### Density of states near the Fermi level and formation energy for a set of crystals of three elements

This table covers 13 crystals of three elements. For each, it gives the density of states near the Fermi level and formation energy, calculated with revPBE in VASP 6.6.1.

| crystal | DOS within 0.2 eV of the Fermi level (states/eV per atom) | formation energy (eV/atom) |
|---|---|---|
| GaAuRu2 (P4/mmm) | 1.312 | 0.1453 |
| TaCo2Rh (P4/mmm) | 0.894 | -0.3238 |
| TaCo2Ir (P4/mmm) | 0.835 | -0.3807 |
| Nb2SiC (R-3m) | 0.711 | -0.4010 |
| Ta2RuN3 (P-6) | 0.704 | -0.2563 |
| GaAuMo2 (P4/mmm) | 0.653 | 0.1676 |
| HfAgS2 (R3m) | 0.444 | -0.8520 |
| Hf3TiN4 (Pm-3m) | 0.405 | -1.5742 |
| Zr2SiC (R-3m) | 0.369 | -0.7427 |
| Ge2Sn3C (P3m1) | 0.315 | 0.4221 |
| TiTa2N3 (P-6) | 0.250 | -1.1505 |
| Ge2Sn3Pb (P3m1) | 0.203 | 0.1480 |
| WSiGe (I4mm) | 0.179 | -0.0738 |

We find no clear link between formation energy and density of states near the Fermi level in these crystals. Compare GaAuRu2 and Ge2Sn3Pb. Their formation energies, 0.1453 eV/atom and 0.1480 eV/atom, are almost equal. Their densities of states near the Fermi level, 1.312 states/eV per atom and 0.203 states/eV per atom, are clearly different.